Using VASP 6.6.1 at the r2SCAN level, we obtain the band gap on the k-point mesh and maximum atomic spin moment for 16 crystals that contain lutetium. The table below summarizes them. We take the crystal structures from relaxations carried out beforehand with PBE+U. Gaps under 0.1 eV are given as zero. The formula of each crystal fixes its mean atomic mass, so this column is not a computed result.

<table>
<tr><th>crystal</th><th>structure</th><th>gap on the k-point mesh (eV)</th><th>mean atomic mass (u)</th><th>max. spin moment of an atom (μB)</th></tr>
<tr><td>Lu3CoO6</td><td>Cmc2_1</td><td>0.92</td><td>68.0</td><td>2.93</td></tr>
<tr><td>Lu2CoO4</td><td>Pnma</td><td>1.32</td><td>67.6</td><td>2.58</td></tr>
<tr><td>Lu3MnO6</td><td>Cmc2_1</td><td>1.23</td><td>67.6</td><td>3.62</td></tr>
<tr><td>Ba2LuNi3O7</td><td>Pmmm</td><td>0.00</td><td>56.7</td><td>1.50</td></tr>
<tr><td>LuNiO3</td><td>Pnma</td><td>0.00</td><td>56.3</td><td>0.96</td></tr>
<tr><td>Lu3YFe4O12</td><td>Pm</td><td>1.73</td><td>51.5</td><td>4.01</td></tr>
<tr><td>Lu2MnO4</td><td>P4/ncc</td><td>0.46</td><td>67.0</td><td>4.32</td></tr>
<tr><td>LuCoGe2O7</td><td>Cmme</td><td>0.74</td><td>44.7</td><td>1.88</td></tr>
<tr><td>Ba2Lu2Mn4O11</td><td>Cmmm</td><td>0.00</td><td>53.7</td><td>3.72</td></tr>
<tr><td>LiLuCrO4</td><td>P4/nmm</td><td>0.00</td><td>42.6</td><td>2.06</td></tr>
<tr><td>Lu3ScV4O16</td><td>C222</td><td>2.96</td><td>42.9</td><td>0.00</td></tr>
<tr><td>Sr2LuFeO5</td><td>Ima2</td><td>2.30</td><td>54.0</td><td>3.92</td></tr>
<tr><td>Sr2LuCr3O8</td><td>P4/mmm</td><td>0.00</td><td>45.3</td><td>2.71</td></tr>
<tr><td>Na3LuV2O8</td><td>P2_1/c</td><td>3.74</td><td>33.8</td><td>0.00</td></tr>
<tr><td>LuVMn6O12</td><td>C2/m</td><td>0.00</td><td>37.4</td><td>3.89</td></tr>
<tr><td>SrLuFe4O7</td><td>Cc</td><td>0.29</td><td>46.0</td><td>3.88</td></tr>
</table>

The maximum atomic spin moment hardly separates Sr2LuFeO5 from SrLuFe4O7 (3.92 μB against 3.88 μB), but the band gap on the k-point mesh does: 2.30 eV for Sr2LuFeO5, 0.29 eV for SrLuFe4O7. Across the table, the maximum atomic spin moment and the band gap on the k-point mesh vary without a recognizable pattern.